Maximum atomic spin moment, mean nearest-neighbour distance and work function for a set of films with (111) faces

We ran PBEsol calculations in Quantum ESPRESSO 7.5 for 12 films with (111) faces and report their maximum atomic spin moment, mean nearest-neighbour distance and work function in the following table.

```
crystal	crystal structure	film	max. spin moment of an atom (μB)	mean nearest-neighbour distance (Å)	work function (eV)
MnPt3(111)	Cu3Au type	8.9 Å	3.90	2.697	5.340
CrAu3(111)	Cu3Au type	9.3 Å	3.76	2.823	5.052
Fe2Ni3Pt3(111)	–	8 Å, Pt at the surface	2.93	2.454	5.459
Fe(111)	bcc	8.1 Å	2.75	2.351	4.000
FeCo3(111)	Cu3Au type	8.0 Å	2.73	2.424	5.196
Fe3Ge(111)	Cu3Au type	4.1 Å	2.33	2.438	4.835
Co2Rh3(111)	–	11 Å, Co at the surface	2.02	2.540	4.862
Co(111)	fcc	12.0 Å	1.80	2.410	5.199
AlCo3(111)	Cu3Au type	6.1 Å	1.55	2.455	4.907
TiCo3(111)	Cu3Au type	8.2 Å	1.35	2.455	4.916
Mo3S2O4(111)	–	8 Å, S at the surface	1.01	2.161	5.516
CuRu3(111)	Cu3Au type	6.5 Å	0.42	2.596	5.138
```

Of all entries, CrAu3(111) has the largest mean nearest-neighbour distance (2.823 Å), while Mo3S2O4(111) has the smallest (2.161 Å). No clear tendency links the mean nearest-neighbour distance to the maximum atomic spin moment in this table.